Crystals of two elements with their computed elastic constant C11, minimum direct gap and longitudinal speed of sound

We calculated the elastic constant C11, minimum direct gap and longitudinal speed of sound for 13 crystals of two elements using PBE in SIESTA, and the results are gathered in the table.

```
crystal,structure,C11 (GPa),minimum direct gap (eV),longitudinal speed of sound (km/s)
Li2O,antifluorite,198.8,5.0,9.13
ScN,zinc blende,171.1,2.4,7.86
Al2S3,R-3c,174.6,2.7,7.77
WO3,P6/mmm,378.1,1.3,7.27
Si3Ge,P-4m2,164.1,0.7,7.18
Mg3P2,P-3m1,111.7,1.7,6.60
HfO2,fluorite,585.4,3.8,6.57
Si3Sn,P-4m2,140.6,0.5,6.25
SrO,rock salt,185.2,3.4,6.01
Li3As,P6_3/mmc,93.1,1.7,5.67
NaF,rock salt,86.8,6.0,5.49
KH,rock salt,29.8,3.4,4.46
BaI2,fluorite,38.6,4.0,2.59
```

- Of all entries, Li2O has the highest longitudinal speed of sound (9.13 km/s) and BaI2 has the lowest longitudinal speed of sound (2.59 km/s).
- By and large, the longitudinal speed of sound and the elastic constant C11 rise together here: where the longitudinal speed of sound is higher, the elastic constant C11 is usually higher too.
- ScN runs against this trend. Its longitudinal speed of sound is higher than that of HfO2 (7.86 km/s against 6.57 km/s), yet its elastic constant C11 is lower (171.1 GPa against 585.4 GPa).
- Mg3P2 and HfO2 are almost equal in longitudinal speed of sound, at 6.60 km/s and 6.57 km/s. In elastic constant C11 they are clearly apart, at 111.7 GPa and 585.4 GPa.